Table of maximum zone-centre phonon frequency without LO shift and mean nearest-neighbour distance for crystals of two elements

The values in the table are computed ones: the maximum zone-centre phonon frequency without LO shift and mean nearest-neighbour distance of 14 crystals of two elements, from LDA+SOC runs in the unnamed plane-wave code.

\begin{tabular}{lrrr}
\hline
crystal & structure & max. phonon at Γ, no LO shift (cm⁻¹) & mean nearest-neighbour distance (Å) \\
\hline
ScTe & rock salt & 220 & 2.87 \\
TaPd & CsCl type & 95 & 2.74 \\
ScSe & rock salt & 257 & 2.67 \\
ScP & rock salt & 333 & 2.60 \\
WSi2 & I4/mmm & 450 & 2.58 \\
ScS & rock salt & 338 & 2.55 \\
InP & zinc blende & 304 & 2.52 \\
WS2 & P6\_3/mmc & 441 & 2.39 \\
ScN & rock salt & 316 & 2.21 \\
SnC & zinc blende & 566 & 2.16 \\
NbC & zinc blende & 614 & 2.07 \\
TaC & zinc blende & 658 & 2.06 \\
TiC & zinc blende & 577 & 2.01 \\
MoC & zinc blende & 598 & 2.00 \\
\hline
\end{tabular}

- There is a tendency in the table: a higher maximum zone-centre phonon frequency without LO shift mostly comes with a smaller mean nearest-neighbour distance.
- An example that breaks the trend is WSi2, which has a higher maximum zone-centre phonon frequency without LO shift than ScN (450 cm⁻¹ and 316 cm⁻¹) but a mean nearest-neighbour distance that is larger (2.58 Å and 2.21 Å).
- ScP and InP do not follow the tendency either. With 333 cm⁻¹ for ScP and 304 cm⁻¹ for InP, the maximum zone-centre phonon frequency without LO shift is higher for ScP, while the mean nearest-neighbour distance is larger for ScP, at 2.60 Å against 2.52 Å.